## Overview of surface energy, density of states near the Fermi level and work function in films that contain hafnium

CP2K calculations at the PBE level provide the surface energy, density of states near the Fermi level and work function listed here for 7 films that contain hafnium.

```
crystal         crystal structure    film  surface energy (J/m²)  DOS within 0.2 eV of the Fermi level (states/eV per atom)  work function (eV)
HfPdBi(110)                  I4mm  11.9 Å                    1.0                                                        0.7               3.968
ZrHf2C3(10-10)              P-3m1   8.6 Å                    3.9                                                        0.6               3.993
ZrHfCN(11-20)                P3m1   4.8 Å                    2.8                                                        0.6               3.357
HfSi2(100)                   Fddd   6.3 Å                    2.1                                                        0.6               3.879
Hf2CO(10-10)                 R-3m   3.8 Å                    2.3                                                        0.5               3.405
HfC(110)                rock salt  11.5 Å                    3.7                                                        0.4               3.639
HfN(001)                rock salt  20.4 Å                    1.5                                                        0.3               2.191
```

The table shows a tendency for a higher density of states near the Fermi level to go along with a larger work function. Compared with HfC(110), ZrHfCN(11-20) has the higher density of states near the Fermi level (0.6 states/eV per atom against 0.4 states/eV per atom), yet its work function, at 3.357 eV against 3.639 eV, is smaller. Of all entries, ZrHf2C3(10-10) has the largest work function, at 3.993 eV, and HfN(001) the smallest, at 2.191 eV.